**Computed density of states near the Fermi level and surface energy, films with (11-20) faces**

This page collects density of states near the Fermi level and surface energy for 19 films with (11-20) faces. All values come from PBE calculations in Quantum ESPRESSO 7.5.

| crystal | crystal structure | film | DOS within 0.2 eV of the Fermi level (states/eV per atom) | surface energy (J/m²) |
|---|---|---|---|---|
| ZrHf3N4(11-20) | R-3m | 6.4 Å | 0.480 | 2.686 |
| VWN2(11-20) | P-6m2 | 5.7 Å | 0.682 | 2.541 |
| Nb2CO(11-20) | P-6m2 | 4.5 Å | 0.872 | 2.477 |
| RuMo(11-20) | R-3m | 8.3 Å | 1.071 | 2.464 |
| ZrHfN2(11-20) | P-6m2 | 7.9 Å | 0.537 | 2.456 |
| ZrTiN2(11-20) | P-6m2 | 6.2 Å | 0.557 | 2.330 |
| ZrNbN2(11-20) | P-6m2 | 6.1 Å | 0.552 | 2.263 |
| Ti(11-20) | P6/mmm | 6.9 Å | 2.015 | 2.113 |
| FeCo(11-20) | WC type | 5.0 Å | 1.062 | 2.094 |
| CuPt(11-20) | WC type | 8.2 Å | 0.844 | 1.835 |
| TiAl2CoNi2(11-20) | P3m1 | 4.1 Å | 0.888 | 1.782 |
| ZrMoN2(11-20) | P-6m2 | 7.5 Å | 0.730 | 1.511 |
| AlNiCu(11-20) | P3m1 | 6.7 Å | 0.802 | 1.464 |
| CaAlSi(11-20) | P-6m2 | 4.2 Å | 1.047 | 1.018 |
| Si2Ge3C3(11-20) | P3m1 | 4.9 Å | 0.258 | 0.920 |
| LaY(11-20) | P3m1 | 7.4 Å | 1.871 | 0.906 |
| LuSi2(11-20) | P6/mmm | 6.1 Å | 0.358 | 0.639 |
| Mn2BiSb(11-20) | P-6m2 | 4.2 Å | 0.686 | 0.610 |
| CdNiSe2(11-20) | R3m | 4.1 Å | 0.727 | 0.252 |

At the top of the range for surface energy stands ZrHf3N4(11-20) with 2.686 J/m². At the bottom stands CdNiSe2(11-20) with 0.252 J/m². Across the table, surface energy and density of states near the Fermi level vary without a clear pattern between them.

Compare Si2Ge3C3(11-20) and LaY(11-20): almost equal in surface energy (0.920 J/m², 0.906 J/m²), they part clearly in density of states near the Fermi level (0.258 states/eV per atom, 1.871 states/eV per atom). On average, the surface energy comes to 0.859 J/m² for the 3 crystals that contain silicon and to 1.861 J/m² for the rest.